The table below gives the band gaps of 8 crystals that contain cadmium, calculated with PBEsol+D3(BJ) in GPAW 26.7.0. Before these calculations, all structures were relaxed with r2SCAN. The column for mean atomic mass needs no calculation, since the formula determines it.

| crystal | structure | band gap (eV) | mean atomic mass (u) |
|---|---|---|---|
| ZnCd2HgSe2S2 | Aem2 | 0.331 | 89.1 |
| ZnCdHg2Se2S2 | Pmm2 | 0.000 | 100.1 |
| CdAl2O4 | spinel | 2.705 | 32.9 |
| Zn2CdHg5Se4S4 | Amm2 | 0.000 | 105.6 |
| CsCdBr3 | cubic perovskite | 0.646 | 97.0 |
| ZnCd3S4 | Pm | 1.114 | 66.4 |
| CdAu2GeSe4 | Amm2 | 0.000 | 111.9 |
| HgCdTe2 | Pmc2_1 | 0.000 | 142.1 |

Of the crystals listed, 4 contain selenium. Their mean band gap is 0.083 eV, compared with 1.116 eV for the others. Crystals with a larger band gap tend to have a lower mean atomic mass. Compare CsCdBr3 with ZnCd2HgSe2S2: the band gap is 0.646 eV for CsCdBr3 and 0.331 eV for ZnCd2HgSe2S2, so CsCdBr3 has the larger band gap. Its mean atomic mass, however, is higher, 97.0 u against 89.1 u.